## Band gaps of crystals with the half-Heusler structure

For 11 crystals with the half-Heusler structure, the band gaps given below were obtained from HSE06 calculations performed in VASP. Structural relaxation preceded the calculations and was carried out with LDA. Mean atomic masses were determined from the formulas and are not computed results.

| crystal | band gap (eV) | mean atomic mass (u) |
|---|---|---|
| YPtBi | 0.000 | 164.3 |
| LaPtBi | 0.000 | 181.0 |
| ScPdSb | 0.507 | 91.0 |
| CeTeO | 1.556 | 94.6 |
| HfPtGe | 1.601 | 148.7 |
| LiZnAs | 1.632 | 49.1 |
| ZrPtGe | 1.671 | 119.6 |
| TiPtGe | 1.699 | 105.2 |
| TiPtSi | 1.728 | 90.3 |
| CeSeO | 2.044 | 78.4 |
| CeSO | 2.332 | 62.7 |

For TiPtGe 1.699 eV, ZrPtGe 1.671 eV, HfPtGe 1.601 eV, which differ only in one element taken down a group, the band gap falls steadily. The data show a tendency for the band gap to be smaller in crystals whose mean atomic mass is higher.

Comparing ZrPtGe with ScPdSb gives a counterexample. The mean atomic mass of ZrPtGe (119.6 u) exceeds that of ScPdSb (91.0 u), while the band gap of ZrPtGe (1.671 eV) is larger than that of ScPdSb (0.507 eV). Although the mean atomic mass of ScPdSb (91.0 u) is close to that of TiPtSi (90.3 u), the band gap is 0.507 eV for ScPdSb and 1.728 eV for TiPtSi.